Computed density, mean nearest-neighbour distance and band gap of selected crystals that contain aluminium

This table lists the density, mean nearest-neighbour distance and band gap of 9 crystals that contain aluminium, calculated with PBEsol in VASP. The mean atomic mass is not a calculated result. It follows directly from the chemical formula. As is usual for PBEsol, the calculated band gaps are expected to be smaller than measured band gaps.

| crystal | structure | density (g/cm³) | mean nearest-neighbour distance (Å) | band gap (eV) | mean atomic mass (u) |
|---|---|---|---|---|---|
| Al2Ga3N5 | Imm2 | 5.03 | 1.91 | 2.55 | 33 |
| ScAlGa2N4 | P-4m2 | 4.69 | 1.95 | 2.23 | 33 |
| ScAl2Ga2InN6 | Cm | 4.97 | 1.94 | 2.00 | 36 |
| YAl2GaN4 | P3m1 | 4.51 | 1.95 | 1.85 | 34 |
| Sc2Al3InN6 | Amm2 | 5.04 | 2.05 | 1.49 | 31 |
| HfAl | Pmma | 9.31 | 2.90 | 0.00 | 103 |
| NbAl2Pt | I-4m2 | 9.19 | 2.69 | 0.00 | 85 |
| Al3In | P-6m2 | 4.33 | 2.86 | 0.00 | 49 |
| Zr4Al2CN | P312 | 5.59 | 2.44 | 0.00 | 56 |

Separating the 4 crystals that contain gallium from the others gives mean values of the band gap of 2.16 eV and 0.30 eV, respectively. In general, a larger band gap is accompanied by a smaller mean nearest-neighbour distance, with some exceptions. ScAlGa2N4 and ScAl2Ga2InN6 run against the tendency: with a band gap of 2.23 eV against 2.00 eV, ScAlGa2N4 has the larger band gap, whereas its mean nearest-neighbour distance, 1.95 Å against 1.94 Å, is larger.